**Lattice parameter c and mean nearest-neighbour distance for a set of crystals of space group R-3c**

For 10 crystals of space group R-3c we tabulate the lattice parameter c and mean nearest-neighbour distance. These are computed results, obtained with LAK using VASP. Bear in mind that the mean atomic mass is a property of the formula alone and not an output of the calculations.

| crystal | c (Å) | mean atomic mass (u) | mean nearest-neighbour distance (Å) |
|---|---|---|---|
| LiNO3 | 14.83 | 13.8 | 1.4342 |
| Ca4PdO6 | 11.28 | 33.0 | 2.1763 |
| AgNO3 | 16.74 | 34.0 | 1.5083 |
| InBO3 | 15.64 | 34.7 | 1.5430 |
| TaHO3 | 14.42 | 46.0 | 1.5794 |
| LiOsO3 | 13.21 | 49.0 | 1.9188 |
| SrSnO3 | 13.99 | 50.9 | 2.1612 |
| In2O3 | 14.74 | 55.5 | 2.1513 |
| TaAgO3 | 13.85 | 67.4 | 2.1093 |
| Ba4PdO6 | 12.82 | 68.3 | 2.3427 |

The mean nearest-neighbour distance and the lattice parameter c tend to move in opposite directions: a larger mean nearest-neighbour distance mostly goes with a smaller lattice parameter c. Compare SrSnO3 with LiOsO3. The mean nearest-neighbour distance is 2.1612 Å for SrSnO3 and 1.9188 Å for LiOsO3, so SrSnO3 has the larger mean nearest-neighbour distance, but its lattice parameter c is larger: 13.99 Å against 13.21 Å.

The mean nearest-neighbour distance hardly separates Ca4PdO6 (2.1763 Å) from In2O3 (2.1513 Å). The lattice parameter c, by contrast, does: 11.28 Å against 14.74 Å. The mean nearest-neighbour distance ranges from 1.4342 Å for LiNO3 up to 2.3427 Å for Ba4PdO6.